### The density, formation energy and volume per atom of crystals that contain lead

The table lists the density, formation energy and volume per atom of 9 crystals that contain lead, calculated with PBE+D3(BJ) in CP2K. Unlike the other columns, the mean atomic mass derives from the formula rather than from the calculations.

```
crystal      structure  density (g/cm³)  formation energy (eV/atom)  mean atomic mass (u)  volume per atom (Å³)
MgPb5Te3Se3       P3m1             5.94                       -0.39                 140.0                39.157
BaSrPb6          Fm-3m             9.38                       -0.40                 183.5                32.488
InPb2           I4/mmm             9.81                        0.02                 176.4                29.868
AlAuPbAs2         Pmmm             7.03                        0.29                 116.2                27.458
LiPb              Fdd2             7.73                       -0.23                 107.1                23.003
CdPbO2          P2_1/m             7.54                       -0.94                  87.9                19.348
SnPbSO2           I4mm             7.46                       -0.87                  78.0                17.356
GePbO4          I4_1md             7.89                       -1.10                  57.3                12.062
SiPbO4          I4_1md             7.47                       -1.51                  49.9                11.089
```

Crystals with a larger volume per atom generally have a higher mean atomic mass as well. Take MgPb5Te3Se3 and BaSrPb6. The volume per atom of MgPb5Te3Se3 is larger, 39.157 Å³ against 32.488 Å³, but its mean atomic mass, 140.0 u, is lower than that of BaSrPb6, 183.5 u. The 4 crystals that contain oxygen have a mean volume per atom of 14.964 Å³. For the others, the mean is 30.395 Å³. Among the crystals listed, MgPb5Te3Se3 has the largest volume per atom, at 39.157 Å³, and SiPbO4 the smallest volume per atom, at 11.089 Å³. Calculations of this kind do not establish whether all of these crystals can be synthesized, and some of them exist only as theoretical structures.